**Films with (11-20) faces compared by ionisation energy, surface energy and band gap**

This covers 6 films with (11-20) faces. The ionisation energy, surface energy and band gap in the table were all obtained from PBE calculations in CP2K.

| crystal | crystal structure | film | ionisation energy (eV) | surface energy (J/m²) | band gap (eV) |
|---|---|---|---|---|---|
| Al2AsP(11-20) | R3m | 5.9 Å | 5.539 | 0.86 | 0.355 |
| Al3Sb2As(11-20) | P3m1 | 8.6 Å | 5.079 | 0.53 | 0.889 |
| Ge3C(11-20) | R3m | 3.7 Å | 4.530 | 0.41 | 0.485 |
| ZnCdSeS(11-20) | R3m | 6.1 Å | 5.828 | 0.27 | 1.802 |
| KIn2AgSe2(11-20) | P-3m1 | 4.1 Å | 4.252 | 0.24 | 0.911 |
| KLuF4(11-20) | R-3m | 3.9 Å | 7.282 | 0.21 | 5.955 |

The largest band gap here belongs to KLuF4(11-20), at 5.955 eV. The smallest band gap belongs to Al2AsP(11-20), at 0.355 eV. Crystals with a higher surface energy mostly have a smaller band gap, though not in every case. One exception is Al3Sb2As(11-20) compared with Ge3C(11-20): the surface energy of Al3Sb2As(11-20) is higher (0.53 J/m² against 0.41 J/m²), but its band gap is larger, at 0.889 eV against 0.485 eV.